For 6 crystals of space group P4/mmm, the Fermi velocity, maximum zone-centre phonon frequency without LO shift, minimum optical phonon frequency and volume per atom were computed at the r2SCAN level with VASP. The results are collected in the table.

```
crystal  mean Fermi velocity (×10⁵ m/s)  max. phonon at Γ, no LO shift (cm⁻¹)  min. optical phonon at Γ (cm⁻¹)  volume per atom (Å³)
TiMoCN                              6.1                                564.02                            178.1                10.022
Al2Ir                               9.9                                380.22                            196.9                16.923
TaWGe2                              5.2                                260.49                            -87.5                17.335
InAu                               12.9                                 86.30                             48.8                20.588
In2Rh                               7.4                                209.69                             83.8                21.202
AlSnTe2                             6.4                                 98.44                            -28.8                28.858
```

The largest volume per atom in the table is found for AlSnTe2 (28.858 Å³), the smallest for TiMoCN (10.022 Å³). Crystals with a higher maximum zone-centre phonon frequency without LO shift tend to have a smaller volume per atom. This tendency is not followed by In2Rh and InAu. Although In2Rh has the higher maximum zone-centre phonon frequency without LO shift (209.69 cm⁻¹ against 86.30 cm⁻¹), its volume per atom is larger (21.202 Å³ against 20.588 Å³). Imaginary phonon frequencies are listed in the table as negative numbers. Where one appears, the structure is taken to be unstable in the form given.